### Elastic constant C33, elastic constant C13 and density for crystals of two elements, as calculated

We list below the elastic constant C33, elastic constant C13 and density of 7 crystals of two elements. None of these numbers is measured: all come from optB88-vdW calculations run in CP2K.

```
crystal  structure  C33 (GPa)  C13 (GPa)  density (g/cm³)
NbMo3       P4/mmm     421.91        143            9.602
TaAs        I4_1md     231.72        117           11.932
PtS2     CdI2 type      31.98         29            7.632
AuBr      P4_2/ncm      24.66         15            8.181
AuI       P4_2/ncm      26.45         12            8.114
MoSe2     P6_3/mmc      45.90         12            6.497
BP        P6_3/mmc      30.82          0            2.135
```

There is a tendency for the elastic constant C13 and the density to rise together: crystals with a higher elastic constant C13 usually have a higher density. NbMo3 and TaAs go against the tendency. Although the elastic constant C13 of NbMo3 is higher (143 GPa versus 117 GPa), its density is lower than that of TaAs (9.602 g/cm³ versus 11.932 g/cm³).